# Maximum atomic spin moment, formation energy and mean nearest-neighbour distance for a set of crystals that contain bismuth

The values below are calculated, not measured. They give the maximum atomic spin moment, formation energy and mean nearest-neighbour distance of 9 crystals that contain bismuth, from PBEsol runs in the unnamed plane-wave code. The mean atomic mass comes from the formula alone, not from the calculations.

\begin{tabular}{lrrrrr}
\hline
crystal & structure & mean atomic mass (u) & max. spin moment of an atom (μB) & formation energy (eV/atom) & mean nearest-neighbour distance (Å) \\
\hline
GaFe2BiO6 & R3 & 49 & 3.375 & -1.332 & 1.962 \\
TiBiO3 & cubic perovskite & 61 & 0.000 & -2.064 & 2.123 \\
Ba2VBiO6 & Pm & 63 & 0.297 & -2.195 & 2.043 \\
CaMnBiBr & Pmm2 & 96 & 4.285 & -0.475 & 2.773 \\
Gd2BiO2 & I4/mmm & 111 & 6.830 & -2.727 & 2.502 \\
In2Co3Ag3Bi2 & Pmm2 & 115 & 1.254 & 0.252 & 2.549 \\
Ba2Mn2Bi2O & P6\_3/mmc & 117 & 3.505 & -0.826 & 2.546 \\
MnCrBi2 & Pnnm & 131 & 3.327 & 0.369 & 2.795 \\
DyPtBi & half-Heusler & 189 & 4.770 & -0.971 & 2.885 \\
\hline
\end{tabular}

Of all crystals here, MnCrBi2 has the highest formation energy. Its value is 0.369 eV/atom. The lowest formation energy belongs to Gd2BiO2, with -2.727 eV/atom. The mean nearest-neighbour distance and the formation energy tend to rise together. A larger mean nearest-neighbour distance usually comes with a higher formation energy. GaFe2BiO6 and Gd2BiO2 are a counterexample. With 2.502 Å against 1.962 Å, Gd2BiO2 has the larger mean nearest-neighbour distance. But its formation energy is lower: -2.727 eV/atom, against -1.332 eV/atom for GaFe2BiO6. Split the table in two. The 5 crystals that contain oxygen have a mean formation energy of -1.829 eV/atom. The remaining ones average -0.206 eV/atom.

These calculations do not show whether all of these crystals can be made. Some of them exist only on paper.